# Crystals that contain palladium: calculated mean nearest-neighbour distance, formation energy and density

For 17 crystals that contain palladium, the mean nearest-neighbour distance, formation energy and density were calculated with rev-vdW-DF2 using VASP 6.6.1, and the results are collected in the table.

```
crystal   structure  mean nearest-neighbour distance (Å)  formation energy (eV/atom)  density (g/cm³)
ZrPdTe4        P2/m                                 2.80                      −0.497              7.1
PdRuSn8       I-4c2                                 2.77                      −0.191              8.1
PdTe2          Pbca                                 2.74                      −0.293              8.2
PdTe2     CdI2 type                                 2.73                      −0.329              8.1
PdPtTe4        P2/m                                 2.71                      −0.353              9.0
NiPd3Te4        R3m                                 2.59                      −0.241              8.3
PdSnSe4        P2/m                                 2.59                      −0.326              6.7
PdBrCl         P3m1                                 2.57                      −0.378              5.5
PdSe2      P6_3/mmc                                 2.57                      −0.048              7.1
PdSe2     CdI2 type                                 2.54                      −0.302              7.4
PdSe2          Pbca                                 2.51                      −0.269              7.3
ZrPdS4         P2/m                                 2.46                      −0.934              4.5
Ta2PdS6        C2/m                                 2.41                      −0.986              6.3
Pd2Se3S          Pc                                 2.36                      −0.279              6.5
NiPdSi2      Pmc2_1                                 2.34                      −0.505              6.8
PdSeS        Pca2_1                                 2.30                      −0.308              6.0
PdS2           Pbca                                 2.18                      −0.387              5.0
```

The largest mean nearest-neighbour distance in the table was found for ZrPdTe4 (2.80 Å), the smallest mean nearest-neighbour distance for PdS2 (2.18 Å). The mean nearest-neighbour distance and the density mostly rose together: crystals with a larger mean nearest-neighbour distance generally showed a higher density. Comparing ZrPdTe4 with NiPd3Te4 went against the tendency: the mean nearest-neighbour distance of ZrPdTe4 was larger (2.80 Å against 2.59 Å), yet its density was lower (7.1 g/cm³ against 8.3 g/cm³). Likewise, NiPdSi2 had a density of 6.8 g/cm³ while PdBrCl had one of 5.5 g/cm³, which was lower, even though PdBrCl had the larger mean nearest-neighbour distance (2.57 Å against 2.34 Å).